# A table of minimum optical phonon frequency and minimum direct gap for crystals with the cubic perovskite structure

Using VASP with rSCAN, the minimum optical phonon frequency and minimum direct gap were calculated for 6 crystals with the cubic perovskite structure, and the table below gives the values.

\begin{tabular}{lrr}
\hline
crystal & min. optical phonon at Γ (cm⁻¹) & minimum direct gap (eV) \\
\hline
SrHfO3 & 41 & 4.67 \\
CaSnO3 & -135 & 3.62 \\
SrSnO3 & 83 & 3.03 \\
GeSnO3 & -249 & 2.73 \\
BaSnO3 & 136 & 1.96 \\
TlPbI3 & -36 & 1.58 \\
\hline
\end{tabular}

Of all the entries, BaSnO3 reaches the highest minimum optical phonon frequency and GeSnO3 the lowest minimum optical phonon frequency, at 136 cm⁻¹ and -249 cm⁻¹ respectively. As far as this table shows, the minimum optical phonon frequency cannot be told from the minimum direct gap. The minimum optical phonon frequency increases steadily through CaSnO3 -135 cm⁻¹, SrSnO3 83 cm⁻¹, BaSnO3 136 cm⁻¹, where a single element descends its group. Negative entries in the phonon frequency table denote imaginary frequencies. An imaginary frequency means that the structure is not stable in the form considered here.